For 12 crystals of space group R-3 we compute the band gaps with WC, using SIESTA, and collect the results in the table below. The geometries rest on PBEsol, with which we relax each crystal before the calculations reported here. We derive the mean atomic mass from the formula alone, not from the calculations.

| crystal | band gap (eV) | mean atomic mass (u) |
|---|---|---|
| TaAl10Co | 0.0 | 42 |
| BaMo6S8 | 0.0 | 65 |
| Al3GaO6 | 4.8 | 25 |
| LiNbS3 | 0.9 | 39 |
| ZrMnO3 | 2.0 | 39 |
| ZrCuO3 | 0.0 | 41 |
| Si | 0.0 | 28 |
| Li16Ta2As8O | 1.7 | 40 |
| LiVF3 | 2.1 | 23 |
| Li16Ta2N8O | 3.4 | 22 |
| Li16Ta2P8O | 1.8 | 27 |
| TiZnO3 | 3.1 | 32 |

A larger band gap tends to go with a lower mean atomic mass in this table. Compare Li16Ta2As8O with Si. The band gap of Li16Ta2As8O is larger (1.7 eV against 0.0 eV), while its mean atomic mass is higher (40 u against 28 u).